**Computed density and maximum zone-centre phonon frequency without LO shift for crystals that contain silicon**

We calculate the density and maximum zone-centre phonon frequency without LO shift of 12 crystals that contain silicon with SevenNet-0, using SevenNet 0.13.0, and collect the results in the table below.

```
crystal	density (g/cm³)	max. phonon at Γ, no LO shift (cm⁻¹)
PdPtSiGe (Pmc2_1)	10.4	326
Ti2SiGeO8 (I-4m2)	4.3	930
SiGeSnS6 (P2)	2.4	560
Si2GeSnO8 (P2/m)	5.4	870
Hf2TaNi2Si3 (Cm)	10.4	421
PdPt7Si7Ge (Pm)	11.6	353
SiCO4 (P6_3)	2.4	1272
Si7SnC8 (Pm)	3.8	851
ZnCdSi2O6 (C2/c)	4.6	987
Li2MgSiO4 (P-3m1)	2.5	884
Ag2SiF6 (Fm-3m)	4.8	684
TiNbSiGe (Pm)	6.3	341
```

The maximum zone-centre phonon frequency without LO shift ranges from 326 cm⁻¹ for PdPtSiGe to 1272 cm⁻¹ for SiCO4. The data show a broad trend in which the maximum zone-centre phonon frequency without LO shift is lower where the density is higher.

ZnCdSi2O6 departs from this trend: its density is higher than that of SiGeSnS6 (4.6 g/cm³ against 2.4 g/cm³), yet its maximum zone-centre phonon frequency without LO shift is higher (987 cm⁻¹ against 560 cm⁻¹). Separating the 5 crystals that contain oxygen from the rest gives mean values of maximum zone-centre phonon frequency without LO shift of 989 cm⁻¹ and 505 cm⁻¹, respectively.